The table lists the maximum zone-centre phonon frequency without LO shift, extinction coefficient at 193 nm, minimum optical phonon frequency and refractive index of 15 crystals that contain oxygen. All values were calculated with PBEsol in VASP.

| crystal | structure | max. phonon at Γ, no LO shift (cm⁻¹) | extinction coefficient at 193 nm | min. optical phonon at Γ (cm⁻¹) | long-wavelength refractive index |
|---|---|---|---|---|---|
| MgSiO3 | R-3 | 776.0 | 0.11 | 282.53 | 1.778 |
| MgSiO3 | Cmcm | 805.7 | 0.15 | 208.81 | 1.837 |
| Sr2TaAlO6 | Fm-3m | 858.6 | 0.61 | −44.84 | 2.099 |
| SrSnO3 | I4/mcm | 739.9 | 0.74 | −84.77 | 2.102 |
| SrSnO3 | Imma | 728.7 | 0.75 | 77.67 | 2.104 |
| Nb2MoO8 | Cmm2 | 938.6 | 0.95 | −275.78 | 2.498 |
| CuCNO | P6_3mc | 2393.5 | 1.00 | −86.02 | 2.066 |
| La2ScAlO6 | R-3 | 721.7 | 1.02 | −30.71 | 2.230 |
| Zr3HfO8 | I-42m | 694.2 | 1.02 | 85.31 | 2.341 |
| Sc2Ge2O7 | C2/m | 992.3 | 1.08 | −48.13 | 1.968 |
| LaSO | Cmce | 502.2 | 1.38 | 67.97 | 2.464 |
| Sc2TaNbO8 | P2 | 814.3 | 1.62 | 126.12 | 2.305 |
| SrCaZr2O6 | P4/mmm | 803.3 | 1.69 | −155.21 | 2.158 |
| SnPbO3 | cubic perovskite | 677.3 | 1.86 | −114.44 | 2.502 |
| ScTaSn2O6 | Fm-3m | 862.7 | 2.35 | −184.33 | 2.802 |

There is a positive tendency. Where the refractive index is higher, the extinction coefficient at 193 nm is mostly higher too. Compare Nb2MoO8 and SrCaZr2O6. The refractive index of Nb2MoO8 is higher: 2.498 against 2.158. But its extinction coefficient at 193 nm is lower: 0.95 against 1.69. Likewise, the refractive index of SrSnO3 (Imma), 2.104, is higher than that of Sc2Ge2O7, 1.968. The extinction coefficient at 193 nm of SrSnO3 (Imma) is lower, however: 0.75 compared with 1.08. The extinction coefficient at 193 nm is highest for ScTaSn2O6, 2.35, and lowest for MgSiO3 (R-3), 0.11. The mean extinction coefficient at 193 nm is 1.52 for the 4 crystals that contain scandium, and 0.93 for the rest. Read the negative entries as imaginary frequencies. They show that the structure is not stable in this form.